Here we look at 16 crystals of space group I-4m2. Their elastic constant C33, maximum zone-centre phonon frequency without LO shift and density were calculated in UPET 0.3.1 with PET-OMat-S, and the table below shows the results. The column with the mean atomic mass is derived from the formula and does not come from the calculations.

```
crystal,mean atomic mass (u),C33 (GPa),"max. phonon at Γ, no LO shift (cm⁻¹)",density (g/cm³)
Zn5TeSe2S2,67.66,78.42,289.4,4.822
LaMnCrGe2,78.22,124.43,267.1,6.869
HfFePdSi2,79.39,318.89,520.0,9.010
KMnRuAs2,68.99,47.46,268.3,5.294
MgCd4O5,55.39,106.85,498.4,5.748
TiVO4,27.13,188.72,594.3,3.882
Si7Pb3,81.82,86.46,491.4,5.260
Ni2AuPd,105.19,230.01,215.8,12.673
Si3SnC2,37.83,145.23,795.1,4.078
Al6GaSb7,77.42,74.56,329.5,4.257
TiMoC,51.94,219.49,720.5,6.651
Al3Ga2As4N,53.41,103.41,463.6,4.392
CaMnFeP2,42.56,96.56,422.6,4.804
NbNiRuSi2,61.77,310.62,515.9,7.300
Ti2Ru2CN,53.98,280.24,600.4,7.553
CoRuB2,45.41,312.18,701.0,8.471
```

Of all the crystals here, HfFePdSi2 has the highest elastic constant C33 (318.89 GPa), while KMnRuAs2 has the lowest (47.46 GPa). As a rule, though not without exceptions, the crystals whose elastic constant C33 is higher are also those whose density is higher. You can see an exception in TiVO4 and KMnRuAs2: TiVO4 has the higher elastic constant C33 of the two, 188.72 GPa compared with 47.46 GPa, and still its density (3.882 g/cm³) is lower than that of KMnRuAs2 (5.294 g/cm³). Likewise, the density of Si3SnC2, 4.078 g/cm³, is lower than that of Si7Pb3, 5.260 g/cm³, even though the elastic constant C33 of Si3SnC2 is higher (145.23 GPa versus 86.46 GPa). A mean elastic constant C33 of 89.48 GPa is found for the 3 crystals that contain manganese, against 188.85 GPa for all the others.